Change in volume per atom, distance to the site's neighbours and density of states near the Fermi level of point defects in crystals that contain niobium

Here we compare change in volume per atom, distance to the site's neighbours and density of states near the Fermi level for 8 point defects in crystals that contain niobium. The values come from calculations with PBEsol, run in VASP.

| crystal | crystal structure | defect | change in volume (%) | mean distance to neighbours (Å) | DOS within 0.4 eV of the Fermi level (states/eV per atom) |
|---|---|---|---|---|---|
| Ta3Nb3CN5 | P4mm | 5% Se | 3.53 | 2.5273 | 0.35 |
| TiNbSi4 | Amm2 | 25% Ge | 3.08 | 2.6167 | 0.42 |
| NbO | Pm-3m | Sb-doped, cell of 24 atoms | 2.46 | 2.2521 | 0.38 |
| Nb2SnC | P6_3/mmc | 12.5% O | -0.08 | 2.2005 | 0.50 |
| Nb2AsC | P6_3/mmc | 12.5% N | -0.22 | 2.2036 | 0.37 |
| NbAl | Cmmm | 5.56% Zn | -0.26 | 2.8547 | 0.54 |
| Nb3Al | Pm-3n | 25% Zn | -0.45 | 2.8823 | 1.26 |
| KBa2Nb3O9 | P-3m1 | 16.7% W | -0.66 | 1.9868 | 0.22 |

Density of states near the Fermi level spans from 0.22 states/eV per atom for KBa2Nb3O9 with 16.7% W to 1.26 states/eV per atom for Nb3Al with 25% Zn. So Nb3Al with 25% Zn has the highest density of states near the Fermi level and KBa2Nb3O9 with 16.7% W the lowest density of states near the Fermi level. As a rule, a higher density of states near the Fermi level goes with a larger distance to the site's neighbours. Some crystals may not follow it. Not every crystal fits. Nb2SnC with 12.5% O has a higher density of states near the Fermi level than Ta3Nb3CN5 with 5% Se (0.50 states/eV per atom against 0.35 states/eV per atom), but a smaller distance to the site's neighbours (2.2005 Å against 2.5273 Å).